## Antimony-doped crystals: distance to the site's neighbours, change in volume per atom and substitution energy

Calculations with SevenNet-l3i5 in SevenNet supply the distance to the site's neighbours, change in volume per atom and substitution energy of 11 antimony-doped crystals, which the following table sets side by side.

```json
[
  {"crystal": "Si2GeSn", "crystal structure": "P3m1", "defect": "Sb-doped, cell of 36 atoms", "mean distance to neighbours (Å)": 2.623, "change in volume (%)": 0.05, "substitution energy (eV)": 0.19},
  {"crystal": "Si7Ge", "crystal structure": "R3", "defect": "Sb-doped, cell of 32 atoms", "mean distance to neighbours (Å)": 2.641, "change in volume (%)": 1.03, "substitution energy (eV)": 0.31},
  {"crystal": "CdZnS2", "crystal structure": "P3m1", "defect": "Sb-doped, cell of 32 atoms", "mean distance to neighbours (Å)": 2.664, "change in volume (%)": 2.40, "substitution energy (eV)": 1.90},
  {"crystal": "ZnCd2HgTe4", "crystal structure": "P3m1", "defect": "Sb-doped, cell of 32 atoms", "mean distance to neighbours (Å)": 2.741, "change in volume (%)": 0.02, "substitution energy (eV)": 0.51},
  {"crystal": "CoNiSi4", "crystal structure": "Pmmn", "defect": "Sb-doped, cell of 24 atoms", "mean distance to neighbours (Å)": 2.675, "change in volume (%)": 4.03, "substitution energy (eV)": 1.61},
  {"crystal": "ScN", "crystal structure": "P6_3/mmc", "defect": "Sb-doped, cell of 32 atoms", "mean distance to neighbours (Å)": 2.578, "change in volume (%)": 7.59, "substitution energy (eV)": 6.73},
  {"crystal": "SiGeSn2", "crystal structure": "P3m1", "defect": "Sb-doped, cell of 32 atoms", "mean distance to neighbours (Å)": 2.858, "change in volume (%)": 1.87, "substitution energy (eV)": 0.07},
  {"crystal": "ScInSi2O7", "crystal structure": "C2", "defect": "Sb-doped, cell of 33 atoms", "mean distance to neighbours (Å)": 2.002, "change in volume (%)": 4.04, "substitution energy (eV)": 5.73},
  {"crystal": "Ga3In3As2P4", "crystal structure": "P3m1", "defect": "Sb-doped, cell of 36 atoms", "mean distance to neighbours (Å)": 2.763, "change in volume (%)": 1.17, "substitution energy (eV)": 0.56},
  {"crystal": "HfPbO3", "crystal structure": "Pbam", "defect": "Sb-doped, cell of 40 atoms", "mean distance to neighbours (Å)": 2.297, "change in volume (%)": 0.60, "substitution energy (eV)": 1.07},
  {"crystal": "CdS2", "crystal structure": "Pa-3", "defect": "Sb-doped, cell of 24 atoms", "mean distance to neighbours (Å)": 2.439, "change in volume (%)": 2.98, "substitution energy (eV)": 0.63}
]
```

Between Sb-doped ZnCd2HgTe4, at 0.02 %, and Sb-doped ScN, at 7.59 %, lie the changes in volume per atom of all the other crystals. Crystals with a higher substitution energy mostly have a larger change in volume per atom as well. With a substitution energy of 0.51 eV, Sb-doped ZnCd2HgTe4 outranks Sb-doped SiGeSn2 at 0.07 eV. Its change in volume per atom, however, comes out smaller: 0.02 % for Sb-doped ZnCd2HgTe4 against 1.87 % for Sb-doped SiGeSn2. Compare Sb-doped HfPbO3 with Sb-doped Ga3In3As2P4 and the rule fails again. The substitution energy is higher for Sb-doped HfPbO3, 1.07 eV rather than 0.56 eV. The change in volume per atom, however, is smaller for Sb-doped HfPbO3: 0.60 %, where Sb-doped Ga3In3As2P4 has 1.17 %. The defects are neutral, and their energies refer to atoms exchanged with the pure elements.